# Table of maximum atomic spin moment and band gap for crystals of space group R-3

The table below lists the maximum atomic spin moment and band gap of 8 crystals of space group R-3. All values were calculated with rVV10 in VASP 6.6.1.

| crystal | max. spin moment of an atom (μB) | band gap (eV) |
|---|---|---|
| Ag2ReCl6 | 2.277 | 0.666 |
| CrSiTe3 | 3.033 | 0.497 |
| VCl3 | 1.788 | 0.000 |
| MnSbS3 | 2.641 | 0.289 |
| Li2ReCl6 | 2.313 | 0.912 |
| FeBr3 | 3.603 | 0.382 |
| Na2ReCl6 | 2.333 | 0.941 |
| CrBr3 | 2.906 | 1.376 |

At the two ends of the range in maximum atomic spin moment are FeBr3, with 3.603 μB, and VCl3, with 1.788 μB. Knowing the band gap of a crystal in this set tells one little about its maximum atomic spin moment. The mean maximum atomic spin moment is 2.178 μB for the 4 crystals that contain chlorine and 3.046 μB for all other entries.